**Elastic constant C12 and minimum optical phonon frequency of crystals of four elements**

SevenNet 0.13.0 was used to calculate the elastic constant C12 and minimum optical phonon frequency of 16 crystals of four elements with SevenNet-l3i5+D3(BJ), and the results were entered in the table. The column of mean atomic masses was obtained from the formulas, not from the calculations.

```
crystal	structure	C12 (GPa)	min. optical phonon at Γ (cm⁻¹)	mean atomic mass (u)
LiPbBO4	I-4	49	157.9	41.28
MgHf2CdO6	R3	145	106.3	58.97
Ba2TaAlO6	P4/mmm	102	97.7	57.86
SiGeSn2O8	I-4	185	89.8	38.84
HfZn2PbO6	R3	132	87.2	61.24
AlGaIn2O6	P-6m2	146	86.5	42.23
CeZrS2O2	R3m	33	79.9	54.58
LuAlGa2S6	R3	80	68.5	53.38
Li2SbOF5	P3_1	28	64.1	27.40
AlCu2BSe4	I-4	62	50.6	60.10
RbNaI2O8	R-3m	8	45.5	40.85
BiSbTe2Se	R3m	26	39.6	132.98
RbNaHI	P4mm	10	31.6	59.09
Mg4Cd3Se3S4	R3m	44	19.9	57.11
Al4Te2SeS	P3m1	25	16.6	59.27
HfSn3Se6S2	P3m1	37	15.4	89.38
```

The crystals with the higher elastic constant C12 generally also had the higher minimum optical phonon frequency. Not every crystal followed this tendency. AlGaIn2O6, with an elastic constant C12 of 146 GPa, had a higher elastic constant C12 than LiPbBO4 (49 GPa), yet its minimum optical phonon frequency of 86.5 cm⁻¹ was lower than the 157.9 cm⁻¹ of LiPbBO4.

The tendency did not hold for HfSn3Se6S2 and RbNaI2O8 either. Of the two, HfSn3Se6S2 had the higher elastic constant C12 (37 GPa, against 8 GPa for RbNaI2O8), and yet the minimum optical phonon frequency of HfSn3Se6S2, 15.4 cm⁻¹, was lower than the 45.5 cm⁻¹ of RbNaI2O8. Taken separately, the 9 crystals that contain oxygen averaged 92 GPa in elastic constant C12, while the others averaged 41 GPa.